Table of gap between filled and empty levels and maximum atomic spin moment for point defects in crystals that contain nitrogen

Here we collect the gap between filled and empty levels and maximum atomic spin moment of 12 point defects in crystals that contain nitrogen. The values come from calculations with PBEsol+D3, run in SIESTA 5.4.2. A separate relaxation with r2SCAN gave the crystal structures used here.

| crystal | crystal structure | defect | gap between filled and empty levels (eV) | max. spin moment of an atom (μB) |
|---|---|---|---|---|
| Si3Ge3N8 | Pm | Ge vacancy (site 2 of 3), cell of 27 atoms | 0.02 | 0.9 |
| SiGe5N8 | Pm | Ge vacancy (site 3 of 5), cell of 27 atoms | 0.00 | 0.8 |
| Sn3N4 | P31c | C-doped, cell of 28 atoms | 0.37 | 0.7 |
| GaAlN2 | P3m1 | Al vacancy (site 1 of 2), cell of 31 atoms | 0.00 | 0.6 |
| Al2Ga3InN6 | Cm | Ga vacancy (site 3 of 3), cell of 35 atoms | 0.00 | 0.6 |
| Mg2InSbN4 | Pmn2_1 | Cu-doped, cell of 32 atoms | 0.00 | 0.5 |
| Li4HN | I4_1/a | Si-doped, cell of 60 atoms | 0.27 | 0.4 |
| SrMg2N2 | P4mm | Sr vacancy, cell of 29 atoms | 0.00 | 0.4 |
| Mg2InPN4 | Pmn2_1 | Hg-doped, cell of 64 atoms | 0.00 | 0.3 |
| AlGa2N3 | Imm2 | N vacancy (next to 1 Al and 3 Ga), cell of 29 atoms | 0.03 | 0.2 |
| Sr2SiCN4 | C2/m | Sb-doped, cell of 32 atoms | 0.23 | 0.2 |
| Mg4Si2GeSnN8 | P1 | Sb-doped, cell of 32 atoms | 0.00 | 0.2 |

The gap between filled and empty levels and the maximum atomic spin moment show no clear relation in this table.